Longitudinal speed of sound and shear modulus across crystals that contain phosphorus

For 10 crystals that contain phosphorus, the table gives the longitudinal speed of sound and shear modulus as calculated with LDA in VASP. The mean atomic mass is not a calculated result but follows from the formula.

```
crystal       structure  longitudinal speed of sound (km/s)  shear modulus (GPa)  mean atomic mass (u)
AlGa3P2N2          Cmm2                               6.915                 68.0                 40.76
AgPN2             I-42d                               7.142                 87.0                 41.71
Al5SbAs2P2        I-4m2                               6.127                 40.0                 46.85
GaInP2            P-4m2                               5.417                 42.4                 61.62
GaIn2P3           I-4m2                               5.208                 38.8                 65.38
GaIn2P3            Imm2                               5.224                 39.5                 65.38
Ga5SbAs2P2        I-4m2                               5.150                 45.4                 68.22
InP         zinc blende                               4.885                 33.9                 72.90
In3AsP2           I-4m2                               4.594                 31.8                 80.22
In5SbAs2P2        I-4m2                               4.222                 27.9                 90.77
```

The shear modulus ranges from 27.9 GPa for In5SbAs2P2 to 87.0 GPa for AgPN2. Shear modulus and longitudinal speed of sound mostly rise together: a higher shear modulus usually means a higher longitudinal speed of sound. Compare Ga5SbAs2P2 and Al5SbAs2P2: the shear modulus of Ga5SbAs2P2 is higher (45.4 GPa against 40.0 GPa), but its longitudinal speed of sound is lower (5.150 km/s against 6.127 km/s). Down the group, the shear modulus goes up at some steps and down at others: Al5SbAs2P2 40.0 GPa, Ga5SbAs2P2 45.4 GPa, In5SbAs2P2 27.9 GPa.